Calculated density, mean nearest-neighbour distance and maximum zone-centre phonon frequency without LO shift for crystals that contain cadmium

This table lists the density, mean nearest-neighbour distance and maximum zone-centre phonon frequency without LO shift of 7 crystals that contain cadmium, calculated with Stillinger-Weber in LAMMPS 22 Jul 2025. Unlike the other columns, the mean atomic mass is obtained from the formula alone.

| crystal | density (g/cm³) | mean atomic mass (u) | mean nearest-neighbour distance (Å) | max. phonon at Γ, no LO shift (cm⁻¹) |
|---|---|---|---|---|
| ZnCd3Se4 (Pm) | 5.654 | 89.8 | 2.540 | 304 |
| ZnCd3HgS5 (Cm) | 5.326 | 76.3 | 2.457 | 431 |
| CdHg2Te3 (C222) | 7.342 | 149.4 | 2.799 | 190 |
| Zn3CdSe2S2 (P3m1) | 4.897 | 66.3 | 2.421 | 449 |
| Cd5HgSe6 (P3m1) | 6.164 | 103.0 | 2.621 | 258 |
| Cd4HgTe3Se2 (Imm2) | 6.316 | 119.1 | 2.717 | 248 |
| Cd5HgTe5S (Cm) | 6.144 | 119.4 | 2.709 | 340 |

- Crystals with a higher density tend to have a lower maximum zone-centre phonon frequency without LO shift, although the relation is not strict.
- One case that departs from this is Cd5HgTe5S, whose density of 6.144 g/cm³ exceeds the 5.654 g/cm³ of ZnCd3Se4, while its maximum zone-centre phonon frequency without LO shift of 340 cm⁻¹ is higher than the 304 cm⁻¹ of ZnCd3Se4.
- Within the table, the maximum zone-centre phonon frequency without LO shift is highest for Zn3CdSe2S2, at 449 cm⁻¹, and lowest for CdHg2Te3, at 190 cm⁻¹.
- Separating the 3 crystals that contain sulfur from the others gives mean values of the maximum zone-centre phonon frequency without LO shift of 407 cm⁻¹ and 250 cm⁻¹, respectively.